# Table of formation energy and mean nearest-neighbour distance for crystals that contain gallium

The calculations covered 13 crystals that contain gallium. They were done in GPAW 26.7.0 with r2SCAN+D3(BJ). The table records the formation energy and mean nearest-neighbour distance for each.

| crystal | formation energy (eV/atom) | mean nearest-neighbour distance (Å) |
|---|---|---|
| AlGa3P4 (P3m1) | -0.5512 | 2.361 |
| Ga2AsP (R3m) | -0.4656 | 2.384 |
| Al2GaAs2P (I-4m2) | -0.5859 | 2.411 |
| Ga4Se3S (P3m1) | -0.7174 | 2.423 |
| Ga3SbP2 (I-4m2) | -0.3487 | 2.427 |
| GaInS2 (R3m) | -0.7697 | 2.431 |
| GaIn3S4 (Pm) | -0.7683 | 2.444 |
| GaAlAs2 (P3m1) | -0.5115 | 2.446 |
| Ga4TeSe3 (P2/m) | -0.6070 | 2.466 |
| Ga2TeSe (Pm) | -0.5429 | 2.488 |
| Ga2TeSe (P-6m2) | -0.5282 | 2.496 |
| Ga2TeSe (P3m1) | -0.5281 | 2.496 |
| Ga4In4Se7S (P3m1) | -0.6667 | 2.529 |

Knowing the mean nearest-neighbour distance did not help to predict the formation energy here. The two were not clearly related.